# Calculated bulk modulus, shear modulus, Debye temperature and elastic constant C11 for crystals of two elements

We calculated the bulk modulus, shear modulus, Debye temperature and elastic constant C11 of 10 crystals of two elements with PBE+D3. The calculations were run in CP2K 2026.2, and the results are collected in the table below.

| crystal | structure | bulk modulus (GPa) | shear modulus (GPa) | elastic Debye temperature (K) | C11 (GPa) |
|---|---|---|---|---|---|
| BaSb2 | P6/mmm | 33 | 10.1 | 133.46 | 65.1 |
| AgBr | rock salt | 44 | 9.4 | 140.64 | 66.7 |
| SrTl | CsCl type | 23 | 14.4 | 144.97 | 33.8 |
| AgI | rock salt | 38 | 12.1 | 146.04 | 60.3 |
| LaPb3 | Cu3Au type | 50 | 20.6 | 150.09 | 68.1 |
| AgCl | rock salt | 49 | 8.6 | 151.52 | 67.4 |
| LiBr | zinc blende | 22 | 6.2 | 168.03 | 26.3 |
| LaSn3 | Cu3Au type | 58 | 27.8 | 212.77 | 83.3 |
| InN | zinc blende | 125 | 51.4 | 367.02 | 161.8 |
| SiC | P6_3mc | 219 | 194.6 | 1168.10 | 502.6 |

- As a rule, crystals with a higher bulk modulus also have a higher elastic constant C11, though the tendency is not strict.
- One exception is AgI. Its bulk modulus is higher than that of BaSb2 (38 GPa against 33 GPa), yet its elastic constant C11 is lower (60.3 GPa against 65.1 GPa).
- A simple case is the series AgCl 49 GPa, AgBr 44 GPa, AgI 38 GPa: one element steps down its group, and with every step the bulk modulus falls.
- The highest bulk modulus in the table belongs to SiC (219 GPa). The lowest bulk modulus belongs to LiBr (22 GPa).